For 7 crystals of space group C222_1, we compute the effective hole mass and band gap with PBEsol, using Quantum ESPRESSO, and collect the results in the table below. The formula of each crystal fixes its mean atomic mass, so this column is not a result of the calculations.

```
crystal     mean atomic mass (u)  hole mass (mₑ)  band gap (eV)
CsCuCl3                     60.6            2.25          0.377
BaTiO3                      46.6            2.03          1.988
SiCO4                       17.3            1.96          6.468
MgZnCdS3                    49.7            0.51          1.990
Zn5TeSeS3                   63.0            0.37          1.312
Al3SbAsP                    51.4            0.24          0.987
AlGa2Sb2As                  80.8            0.08          0.374
```

The band gap ranges from 0.374 eV for AlGa2Sb2As up to 6.468 eV for SiCO4. The mean atomic mass and the band gap mostly move in opposite directions: a higher mean atomic mass usually comes with a smaller band gap. The trend breaks for MgZnCdS3 and BaTiO3. Although the mean atomic mass of MgZnCdS3 is higher (49.7 u, compared with 46.6 u for BaTiO3), the band gap of MgZnCdS3 is larger (1.990 eV, compared with 1.988 eV).